Here 14 aluminium-doped crystals are set out with their maximum gap near the Fermi level and substitution energy. None of these figures is measured: each was computed with PBEsol in Quantum ESPRESSO.

```
crystal   crystal structure                                                                 defect  max. gap near the Fermi level (eV)  substitution energy (eV)
Ga4SnO8                C2/m                                             Al-doped, cell of 26 atoms                               2.313                    -2.688
Mg2Zn3O5                 Cm                                             Al-doped, cell of 30 atoms                               1.625                    -2.631
MgZnO2                 Amm2                                             Al-doped, cell of 24 atoms                               1.657                    -1.534
Si2GeN4              P2_1/m                                             Al-doped, cell of 28 atoms                               3.618                    -0.995
SiGe            zinc blende                                             Al-doped, cell of 32 atoms                               0.426                     0.336
Si3Ge5                  R3m                                             Al-doped, cell of 32 atoms                               0.299                     0.438
ZnSiO3                  R32                                             Al-doped, cell of 40 atoms                               3.312                     0.650
Zn2TeS                  R3m                                             Al-doped, cell of 28 atoms                               0.246                     0.710
Si                  diamond                                             Al-doped, cell of 32 atoms                               0.390                     0.872
MgZn2O3               P-3m1     Al-doped, +3% biaxial strain in the (0001) plane, cell of 24 atoms                               1.299                     0.934
Sc5InN6                P2/m                                             Al-doped, cell of 24 atoms                               0.687                     2.190
Y2Si2O7                C2/m                                             Al-doped, cell of 33 atoms                               4.726                     2.798
SiC5                   P3m1  Al-doped, +0.75% biaxial strain in the (0001) plane, cell of 54 atoms                               0.827                     2.839
KMgF3      cubic perovskite                                             Al-doped, cell of 35 atoms                               6.798                     3.513
```

- In this table there is no clear relation between the substitution energy and the maximum gap near the Fermi level.
- Compare Al-doped Y2Si2O7 and Al-doped SiC5. Their substitution energies are nearly equal (2.798 eV and 2.839 eV), whereas the maximum gap near the Fermi level is 4.726 eV for the one and 0.827 eV for the other.
- The substitution energy is highest for Al-doped KMgF3 (3.513 eV) and lowest for Al-doped Ga4SnO8 (-2.688 eV).